This table collects calculated density and mean nearest-neighbour distance for 14 crystals that contain yttrium. The method throughout is PET-OMat-S, and the program is UPET. Unlike the other columns, the mean atomic mass was not calculated but simply taken from the formula.

\begin{tabular}{lrrrr}
\hline
crystal & structure & mean atomic mass (u) & density (g/cm³) & mean nearest-neighbour distance (Å) \\
\hline
Y2AlRe2Sb & Amm2 & 116 & 9.102 & 2.7412 \\
Na2YBiSb & P4/nmm & 93 & 5.170 & 2.9999 \\
YAlGe & Cmcm & 63 & 5.099 & 2.8049 \\
PrYAl4 & F-43m & 56 & 4.403 & 2.9837 \\
YScSi & I4/mmm & 54 & 3.928 & 2.9242 \\
LiY2MgNi & Cmmm & 54 & 3.848 & 2.7947 \\
YZn3C2 & P6/mmm & 52 & 6.491 & 2.3817 \\
Y2MoGeS8 & I-4m2 & 50 & 3.299 & 2.3149 \\
Y2ScAlO6 & P-6m2 & 35 & 4.452 & 2.0263 \\
YAlO3 & P6\_3/mmc & 33 & 4.535 & 1.9458 \\
YScAl2N4 & P4/mmm & 30 & 4.499 & 2.1531 \\
YSc2Al2N5 & R-3m & 30 & 4.610 & 2.1887 \\
YAl7N8 & P3m1 & 24 & 3.529 & 1.9269 \\
YH3O3 & P6\_3/m & 20 & 3.769 & 1.1806 \\
\hline
\end{tabular}

The mean nearest-neighbour distance ranges from 1.1806 Å for YH3O3 to 2.9999 Å for Na2YBiSb. The mean atomic mass and the mean nearest-neighbour distance tend to go together here. Where the mean atomic mass is higher, the mean nearest-neighbour distance is mostly larger as well. Compare Y2AlRe2Sb with PrYAl4: the mean atomic mass of Y2AlRe2Sb is higher (116 u against 56 u), while its mean nearest-neighbour distance is smaller (2.7412 Å against 2.9837 Å). This runs against the tendency.